Below are the minimum optical phonon frequency and formation energy of 10 crystals of space group C2/m. They were calculated with the unnamed code, using PBEsol. The column for mean atomic mass was derived from the chemical formula, not calculated.

| crystal | min. optical phonon at Γ (cm⁻¹) | mean atomic mass (u) | formation energy (eV/atom) |
|---|---|---|---|
| HfSiO4 | -106.35 | 45.1 | -3.0587 |
| AlGa2Cu3O6 | 87.76 | 37.8 | -1.6180 |
| AlGa2Ag3O6 | 87.73 | 48.8 | -1.5337 |
| AlGa2Au3O6 | 99.99 | 71.1 | -1.4550 |
| Sc3Al2BN6 | -682.75 | 23.6 | -1.2849 |
| GaIn2Cu3O6 | 56.26 | 48.8 | -1.2156 |
| Pt5Si3Ge2 | -59.42 | 120.5 | -0.4110 |
| Al5Cu | 102.16 | 33.1 | -0.0255 |
| CoRh | 125.03 | 80.9 | 0.0564 |
| NbRu4Mo | -103.49 | 98.9 | 0.1583 |

- At 125.03 cm⁻¹, CoRh showed the highest minimum optical phonon frequency of the table. Sc3Al2BN6 showed the lowest minimum optical phonon frequency, at -682.75 cm⁻¹.
- Comparing minimum optical phonon frequency with formation energy for these crystals gave no clear tendency in either direction.
- For AlGa2Cu3O6 87.76 cm⁻¹, AlGa2Ag3O6 87.73 cm⁻¹, AlGa2Au3O6 99.99 cm⁻¹, in which one element moved down its group, the minimum optical phonon frequency did not follow a single direction.

For the phonon frequencies below, imaginary modes were recorded with a negative sign. The presence of such a mode showed that the structure did not correspond to a stable form.